The density, volume per atom and density of states near the Fermi level of crystals of space group P3m1 from calculation

Gathered in the table are 8 crystals of space group P3m1, together with their density, volume per atom and density of states near the Fermi level as calculated with GPAW 26.7.0 using PBE. Mean atomic masses are included for reference and follow from the formulas rather than from any calculation.

| crystal | density (g/cm³) | volume per atom (Å³) | DOS within 0.2 eV of the Fermi level (states/eV per atom) | mean atomic mass (u) |
|---|---|---|---|---|
| Rb5Hg3 | 3.4 | 63.2 | 0.66 | 128.6 |
| Al4Bi2SbP | 4.9 | 29.0 | 0.05 | 84.8 |
| CuBiTe2 | 6.5 | 33.6 | 0.33 | 131.9 |
| WSi2C3 | 6.8 | 11.3 | 0.27 | 46.0 |
| Al3NiPt | 7.3 | 15.2 | 0.22 | 66.9 |
| Nb3Al2WC2 | 7.8 | 14.3 | 0.38 | 67.6 |
| Al2CuPt | 8.6 | 15.0 | 0.39 | 78.1 |
| PtTeSe | 9.5 | 23.3 | 0.34 | 133.9 |

The volume per atom spans the range from 11.3 Å³ for WSi2C3 to 63.2 Å³ for Rb5Hg3. The data suggest that the mean atomic mass is generally higher in crystals whose volume per atom is larger. One pair that goes against it is Rb5Hg3 and PtTeSe. Although Rb5Hg3 has the larger volume per atom, 63.2 Å³ compared with 23.3 Å³, its mean atomic mass of 128.6 u is lower than the 133.9 u of PtTeSe. Those 4 crystals in the table that contain aluminium show a mean volume per atom of 18.4 Å³, the rest one of 32.9 Å³.